### Calculated values of band gap and density for crystals of space group R-3m that contain selenium

The band gap and density shown in the table for 10 crystals of space group R-3m that contain selenium are not measured but computed, using r2SCAN as implemented in the unnamed code.

| crystal | band gap (eV) | density (g/cm³) |
|---|---|---|
| Zr4HfSe10 | 0.0 | 6.59 |
| Sn8Te4SeS3 | 0.0 | 5.95 |
| Pb8Te4SeS3 | 0.9 | 7.87 |
| InAgSe2 | 0.0 | 7.00 |
| Ge8Te4SeS3 | 0.2 | 5.62 |
| Pb5Te3Se2 | 0.8 | 8.03 |
| Pb4SeS3 | 0.7 | 7.62 |
| RbTe2Se6 | 0.0 | 4.26 |
| Ge2SeS | 0.0 | 5.09 |
| GeSnSe2 | 0.0 | 5.88 |

The table suggests that the band gap follows the density in the same direction, so that a higher density generally goes along with a larger band gap. InAgSe2 and Ge8Te4SeS3 run against this tendency. InAgSe2 has the higher density (7.00 g/cm³ against 5.62 g/cm³), while its band gap of 0.0 eV is smaller than the 0.2 eV of Ge8Te4SeS3. Grouping the table in two, the 3 crystals that contain lead reach a mean density of 7.84 g/cm³, and the other crystals one of 5.77 g/cm³. A clear group trend appears in Ge8Te4SeS3 5.62 g/cm³, Sn8Te4SeS3 5.95 g/cm³, Pb8Te4SeS3 7.87 g/cm³: as one element is exchanged for its heavier neighbour in the same group, the density grows at every step. Of all the crystals in the table, Pb5Te3Se2 has the highest density, at 8.03 g/cm³, whereas RbTe2Se6 has the lowest density, at 4.26 g/cm³.